Here you find 11 crystals that contain niobium with their density and elastic constant C13, all calculated with MACE-MPA-0+D3(BJ) using MACE.

| crystal | structure | density (g/cm³) | C13 (GPa) |
|---|---|---|---|
| KNbS3 | R3m | 3.27 | 34.7 |
| NaNbS3 | R3c | 3.30 | 41.8 |
| LiNbS3 | R3c | 3.54 | 38.1 |
| Li3NbTe3Se | R3m | 3.78 | 11.7 |
| NaLiTaNbS6 | R3 | 4.15 | 32.8 |
| NbCuS3 | R3c | 4.72 | 57.3 |
| NbGaO4 | P-4m2 | 5.99 | 83.2 |
| NbP | I4_1md | 6.83 | 178.4 |
| LiTaNbAgO6 | R3 | 6.88 | 84.9 |
| NbN | I4_1md | 8.23 | 253.3 |
| NbTlC2 | P6_3mc | 8.33 | 46.2 |

Of all entries, NbTlC2 has the highest density, at 8.33 g/cm³, and KNbS3 the lowest, at 3.27 g/cm³. Crystals with a higher elastic constant C13 mostly have a higher density as well. Compare NaNbS3 with NaLiTaNbS6: with elastic constant C13 values of 41.8 GPa and 32.8 GPa, the elastic constant C13 of NaNbS3 is higher. Its density, however, is lower, at 3.30 g/cm³ against 4.15 g/cm³.